Values of electron affinity, ionisation energy and minimum direct gap are given for 11 films with (11-20) faces that contain arsenic. All were calculated with HSE06 in VASP 6.6.1. All structures had been relaxed with PBE before these calculations.

| crystal | crystal structure | film | electron affinity (eV) | ionisation energy (eV) | minimum direct gap (eV) |
|---|---|---|---|---|---|
| PbAs2O6(11-20) | P-31m | 10.0 Å | 4.05 | 8.28 | 4.2 |
| AlIn2As3(11-20) | P3m1 | 4.3 Å | 3.37 | 5.71 | 2.4 |
| AlBAs2(11-20) | R3m | 3.7 Å | 3.74 | 5.97 | 2.2 |
| Al3AsP2(11-20) | P3m1 | 7.9 Å | 4.08 | 6.08 | 2.2 |
| Al3As2P(11-20) | P3m1 | 8.0 Å | 4.04 | 5.96 | 2.1 |
| Cd2AsCl(11-20) | P3m1 | 6.7 Å | 3.93 | 5.65 | 1.7 |
| AlBSbAs(11-20) | R3m | 7.8 Å | 4.09 | 5.38 | 1.5 |
| GaIn2SbAs2(11-20) | P3m1 | 8.8 Å | 3.80 | 5.20 | 1.4 |
| Ga2In2AsP3(11-20) | R3m | 6.1 Å | 4.46 | 5.61 | 1.3 |
| AlInAsP(11-20) | R3m | 6.2 Å | 4.57 | 5.69 | 1.1 |
| Al2SbAs(11-20) | R3m | 6.3 Å | 4.82 | 5.49 | 0.7 |

A higher ionisation energy mostly goes with a larger minimum direct gap in this set. An exception is AlInAsP(11-20): its ionisation energy is higher than that of AlBSbAs(11-20) (5.69 eV against 5.38 eV), but its minimum direct gap is smaller (1.1 eV against 1.5 eV). The highest ionisation energy in the table belongs to PbAs2O6(11-20) (8.28 eV), the lowest ionisation energy to GaIn2SbAs2(11-20) (5.20 eV). Averaged over the 3 crystals that contain antimony, the ionisation energy is 5.36 eV. Over the others it is 6.12 eV.